The table below contains 7 crystals of space group C2/m that contain selenium, together with their lattice parameter b and mean nearest-neighbour distance as calculated in CP2K with PBE+D4. The mean atomic mass is given by the formula of each crystal and does not come from the calculations.

| crystal | mean atomic mass (u) | b (Å) | mean nearest-neighbour distance (Å) |
|---|---|---|---|
| As2Se3 | 77.35 | 3.759 | 2.55 |
| Sb2Se3 | 96.09 | 3.997 | 2.69 |
| As2Te2Se | 96.80 | 3.955 | 2.63 |
| BiSbTe2Se | 132.98 | 4.260 | 3.01 |
| Bi4Te2Se3S | 136.01 | 4.219 | 2.94 |
| AuSe | 137.97 | 3.761 | 2.50 |
| Bi2TeSe2 | 140.70 | 4.239 | 2.95 |

In most cases, the crystals with a larger lattice parameter b are also those with a larger mean nearest-neighbour distance. The tendency does not hold for every pair. For AuSe, the lattice parameter b is larger than for As2Se3 (3.761 Å and 3.759 Å), but the mean nearest-neighbour distance is smaller (2.50 Å and 2.55 Å). Among the crystals listed, 3 contain bismuth. Their mean lattice parameter b is 4.239 Å, compared with 3.868 Å for the rest.